The table lists 10 crystals of space group I-4m2 that contain nitrogen together with their density, band gap and lattice parameter a, calculated with AM05 in SIESTA.

```
crystal    density (g/cm³)  band gap (eV)  a (Å)
W4SN                 15.86           0.00   4.55
Ga2InN3               6.37           0.74   3.30
Hf2Ti2CN              9.31           0.00   4.33
Sc2InN3               4.62           1.97   3.49
Mg4SbNCl2             3.17           0.49   5.17
Ti4CN                 4.74           0.00   4.16
Ga5AsN4               5.92           0.00   3.36
Hf4CN                13.06           0.00   4.48
Sc2AlInN4             5.42           1.38   4.49
Al2In3N5              5.77           0.59   3.37
```

Of all crystals listed, Mg4SbNCl2 has the largest lattice parameter a (5.17 Å) and Ga2InN3 the smallest (3.30 Å). The band gap gives no reliable indication of the lattice parameter a in this set. The mean lattice parameter a is 3.66 Å over the 4 crystals that contain indium and 4.34 Å over the remaining ones.